# Calculated minimum direct gap and effective hole mass of crystals that contain oxygen

Calculations with PW91, run in SIESTA 5.4.2, supplied the minimum direct gap and effective hole mass of the 14 crystals that contain oxygen collected in the table below. The geometry of each crystal came from an earlier relaxation with PBE, a method other than the one used for the values here. The mean atomic mass does not come from the calculations at all but simply from the composition in the formula. Whether all of these crystals can be produced is a question such calculations leave open. Some of them are, for now, purely hypothetical.

| crystal | mean atomic mass (u) | minimum direct gap (eV) | hole mass (mₑ) |
|---|---|---|---|
| ZrHfPb2O6 (I4mm) | 78.0 | 2.6 | 0.614 |
| BaZnSeO (Pm) | 74.4 | 1.1 | 0.668 |
| Li2AgAuPd2O4 (Pmm2) | 59.6 | 0.7 | 0.493 |
| HfFe2PbO6 (R3) | 59.3 | 1.1 | 1.711 |
| ZrFe2PbO6 (R3) | 50.6 | 1.0 | 1.637 |
| Li2HfWO6 (R3) | 47.2 | 3.1 | 2.323 |
| TiFe2PbO6 (R3) | 46.3 | 0.9 | 1.946 |
| K2TaNbO6 (P-31c) | 44.8 | 3.7 | 1.732 |
| Si4BiSb3O14 (R-3m) | 41.4 | 2.4 | 2.174 |
| Li2TaNbO6 (C2/c) | 38.4 | 3.9 | 1.642 |
| Ge2N2O (Cmc2_1) | 37.9 | 2.6 | 1.492 |
| HfTi3O8 (Pmmm) | 37.5 | 1.8 | 2.393 |
| MgSc6HfO12 (C2) | 33.2 | 4.0 | 2.916 |
| NaLiNb2O6 (R3) | 31.2 | 3.2 | 2.843 |

As a rule, crystals with a larger effective hole mass here have a lower mean atomic mass, though the pattern is not without exceptions. The trend does not always hold. Li2HfWO6 has a larger effective hole mass than Ge2N2O (2.323 mₑ against 1.492 mₑ), yet its mean atomic mass is higher: 47.2 u compared with 37.9 u.